### Surface energy, mean nearest-neighbour distance, density of states near the Fermi level and work function of films with (11-20) faces

Here are 11 films with (11-20) faces, each with its surface energy, mean nearest-neighbour distance, density of states near the Fermi level and work function. The numbers come from calculations with PBE, run in the unnamed plane-wave code.

```
crystal	crystal structure	film	surface energy (J/m²)	mean nearest-neighbour distance (Å)	DOS within 0.2 eV of the Fermi level (states/eV per atom)	work function (eV)
CoPt(11-20)	R-3m	5.4 Å	1.959	2.51	1.3	4.862
ZnNiSe2(11-20)	R-3m	3.6 Å	0.315	2.33	1.2	4.912
RuBiO3(11-20)	R3c	8.7 Å	0.797	2.06	0.7	4.577
HfVN2(11-20)	P-6m2	7.4 Å	2.006	2.04	0.7	3.853
Al2In2CoAu(11-20)	R-3m	4.2 Å	0.904	2.56	0.7	4.084
In2CN(11-20)	R-3m	5.0 Å	1.202	2.30	0.6	4.388
TaW2MoN4(11-20)	P3m1	5.8 Å	2.333	2.07	0.6	4.077
Al4NiCu2(11-20)	R3m	6.9 Å	1.174	2.53	0.5	4.179
TaMoCN(11-20)	P3m1	5.9 Å	2.398	2.07	0.4	3.837
PtTeSe(11-20)	P3m1	5.9 Å	0.676	2.54	0.4	5.157
Mg2Sn2As3(11-20)	R3m	6.1 Å	0.459	2.67	0.3	4.260
```

There is a clear tendency here. The surface energy is usually lower when the work function is larger. CoPt(11-20) and Al2In2CoAu(11-20) break the pattern. The work function of CoPt(11-20), 4.862 eV, is larger than the 4.084 eV of Al2In2CoAu(11-20). Even so, its surface energy is higher: 1.959 J/m² against 0.904 J/m².

At the top of the work function scale sits PtTeSe(11-20), with 5.157 eV. At the bottom sits TaMoCN(11-20), with 3.837 eV. The 4 crystals that contain nitrogen have a mean work function of 4.039 eV. The others average 4.576 eV.